The table lists maximum atomic spin moment and maximum gap near the Fermi level for 7 point defects in crystals that contain silicon, calculated with MS2 in VASP. Geometries come from a prior relaxation with PBEsol.

| crystal | crystal structure | defect | max. spin moment of an atom (μB) | max. gap near the Fermi level (eV) |
|---|---|---|---|---|
| Ni2SiO4 | spinel | Ga-doped, cell of 28 atoms | 1.65 | 1.702 |
| Si3GeO8 | C2 | Si vacancy (site 1 of 2), cell of 23 atoms | 0.79 | 2.466 |
| SiGe2Sn3N8 | Pm | Ge vacancy (site 2 of 2), cell of 27 atoms | 0.74 | 0.546 |
| SiO2 | P3_121 | 5.56% N | 0.57 | 3.655 |
| MgSiN2 | I-42d | Si vacancy, cell of 31 atoms | 0.56 | 1.821 |
| Si3N4 | I-43d | Si vacancy, cell of 27 atoms | 0.49 | 3.169 |
| HfSiC2 | P3m1 | In-doped, cell of 36 atoms | 0.10 | 0.638 |

The maximum gap near the Fermi level ranges from 0.546 eV for the Ge vacancy in SiGe2Sn3N8 to 3.655 eV for SiO2 with 5.56% N. These entries show no clear dependence of the maximum atomic spin moment on the maximum gap near the Fermi level.